**Crystals of four elements and their calculated maximum zone-centre phonon frequency without LO shift, volume per atom, formation energy and minimum optical phonon frequency**

The maximum zone-centre phonon frequency without LO shift, volume per atom, formation energy and minimum optical phonon frequency given here for 9 crystals of four elements were obtained by calculation, with MACE-MPA-0 as the method and MACE 0.3.16 as the code.

```json
[
  {"crystal": "MnCoSiGe", "structure": "P2_1", "max. phonon at Γ, no LO shift (cm⁻¹)": 346, "volume per atom (Å³)": 11.90, "formation energy (eV/atom)": -0.32, "min. optical phonon at Γ (cm⁻¹)": 128.80},
  {"crystal": "Zr2SiSnO8", "structure": "Amm2", "max. phonon at Γ, no LO shift (cm⁻¹)": 823, "volume per atom (Å³)": 11.30, "formation energy (eV/atom)": -2.68, "min. optical phonon at Γ (cm⁻¹)": 88.18},
  {"crystal": "Zr2Ni2SiGe", "structure": "Pmn2_1", "max. phonon at Γ, no LO shift (cm⁻¹)": 355, "volume per atom (Å³)": 15.53, "formation energy (eV/atom)": -0.85, "min. optical phonon at Γ (cm⁻¹)": 87.16},
  {"crystal": "Y2ScAlO6", "structure": "Cm", "max. phonon at Γ, no LO shift (cm⁻¹)": 771, "volume per atom (Å³)": 14.18, "formation energy (eV/atom)": -3.41, "min. optical phonon at Γ (cm⁻¹)": 67.92},
  {"crystal": "ZnHgAsBr", "structure": "R3m", "max. phonon at Γ, no LO shift (cm⁻¹)": 218, "volume per atom (Å³)": 30.70, "formation energy (eV/atom)": -0.25, "min. optical phonon at Γ (cm⁻¹)": -44.98},
  {"crystal": "Ta2Pt3Ir3B2", "structure": "P4mm", "max. phonon at Γ, no LO shift (cm⁻¹)": 697, "volume per atom (Å³)": 15.58, "formation energy (eV/atom)": -0.26, "min. optical phonon at Γ (cm⁻¹)": -55.12},
  {"crystal": "BaAl2PbO6", "structure": "P4/mmm", "max. phonon at Γ, no LO shift (cm⁻¹)": 616, "volume per atom (Å³)": 11.84, "formation energy (eV/atom)": -2.31, "min. optical phonon at Γ (cm⁻¹)": -67.49},
  {"crystal": "Ca2TaRuO6", "structure": "P4/mmm", "max. phonon at Γ, no LO shift (cm⁻¹)": 725, "volume per atom (Å³)": 12.77, "formation energy (eV/atom)": -2.50, "min. optical phonon at Γ (cm⁻¹)": -104.17},
  {"crystal": "SrCd2IrO6", "structure": "Fm-3m", "max. phonon at Γ, no LO shift (cm⁻¹)": 767, "volume per atom (Å³)": 15.54, "formation energy (eV/atom)": -1.09, "min. optical phonon at Γ (cm⁻¹)": -236.54}
]
```

The two properties tend to move together: where the formation energy is higher, the volume per atom is usually larger too. The tendency does not hold for BaAl2PbO6 and Y2ScAlO6. Here the crystal with the higher formation energy is BaAl2PbO6 (-2.31 eV/atom against -3.41 eV/atom), but the volume per atom of BaAl2PbO6 (11.84 Å³) is smaller than that of Y2ScAlO6 (14.18 Å³). The 5 crystals that contain oxygen have a mean volume per atom of 13.13 Å³, while the remaining crystals average 18.43 Å³.

The workflow reports imaginary phonon frequencies as negative numbers, so any negative entry in the table indicates that the structure is unstable in this form.